Crystals that contain tin: density, band gap, mean nearest-neighbour distance and formation energy

For 7 crystals that contain tin, we calculated density, band gap, mean nearest-neighbour distance and formation energy with rev-vdW-DF2, using VASP. The results are given in the following table.

```
crystal    structure  density (g/cm³)  band gap (eV)  mean nearest-neighbour distance (Å)  formation energy (eV/atom)
WSnTe4          P3m1             7.89            0.0                               2.8832                       0.116
SnSe            Cmcm             6.13            0.2                               2.7410                      -0.469
NbSnSe3S        P3m1             5.87            0.0                               2.6458                      -0.496
SnO        rock salt             6.79            0.0                               2.5449                      -1.025
TiSnS4         P-3m1             3.88            0.3                               2.5083                      -0.957
SnPb2O4           P1             7.80            1.9                               2.1315                      -1.335
NbSn2SbO6       Pmm2             5.70            1.0                               2.0402                      -1.777
```

When the crystals are compared pairwise, the one with the larger band gap mostly has the smaller mean nearest-neighbour distance. Not every pair follows the rule. For SnSe the band gap is 0.2 eV and for SnO it is 0.0 eV, yet the mean nearest-neighbour distance of SnSe (2.7410 Å) is larger than that of SnO (2.5449 Å). Among the entries, 3 contain oxygen. Their mean band gap is 1.0 eV, compared with 0.1 eV for the rest.